**Films that contain silicon, calculated work function and density of states near the Fermi level**

This table contains 6 films that contain silicon and their work function and density of states near the Fermi level, each calculated with revPBE in VASP. Structural relaxation preceded these calculations and was carried out with PBEsol.

```
crystal,crystal structure,film,work function (eV),DOS within 0.2 eV of the Fermi level (states/eV per atom)
TiSi2(001),Cmcm,5.3 Å,4.3,0.51
CoSi2(311),fluorite,9.6 Å,4.8,0.51
Si2As3P5(11-20),–,"9 Å, Si at the surface",4.9,0.52
WSiGe(100),C2/m,8.3 Å,4.3,0.53
TaSi2(0001),P6_422,10.9 Å,4.1,0.71
NbSi2(0001),P6_222,10.9 Å,3.9,0.76
```

In most cases, a larger work function goes with a lower density of states near the Fermi level. The tendency does not hold for Si2As3P5(11-20) and TiSi2(001). Although Si2As3P5(11-20) has the larger work function, 4.9 eV compared with 4.3 eV, its density of states near the Fermi level of 0.52 states/eV per atom is higher than the 0.51 states/eV per atom of TiSi2(001).